## The mean nearest-neighbour distance and density of crystals of three elements from calculation

Gathered in the table are 13 crystals of three elements, together with their mean nearest-neighbour distance and density as calculated with UPET using PET-OMAD-S+D3(BJ).

| crystal | structure | mean nearest-neighbour distance (Å) | density (g/cm³) |
|---|---|---|---|
| Mg4CdS5 | I-4m2 | 2.43 | 2.756 |
| Al4GaP5 | Cm | 2.34 | 2.777 |
| ScGaP2 | P3m1 | 2.40 | 3.329 |
| InPS4 | I-4 | 2.12 | 3.431 |
| Al3As2N | P3m1 | 2.16 | 3.802 |
| AlInP2 | Pmc2_1 | 2.39 | 3.816 |
| CsCdCl3 | cubic perovskite | 2.79 | 4.284 |
| Al5GaSb6 | P-4m2 | 2.63 | 4.608 |
| Ge2SiN4 | P2_1/m | 1.77 | 4.708 |
| Al2InN3 | Cmc2_1 | 1.92 | 4.979 |
| Sc5In3N8 | P3m1 | 2.13 | 5.262 |
| LiAg3O2 | Ibam | 2.02 | 7.701 |
| ReTeS | F-43m | 2.47 | 9.514 |

The densities do not follow the mean nearest-neighbour distances in any recognisable way across these crystals. The mean nearest-neighbour distance spans the range from 1.77 Å for Ge2SiN4 to 2.79 Å for CsCdCl3. A similar mean nearest-neighbour distance does not guarantee a similar density: Mg4CdS5 and ReTeS, with 2.43 Å and 2.47 Å, have densities of 2.756 g/cm³ and 9.514 g/cm³.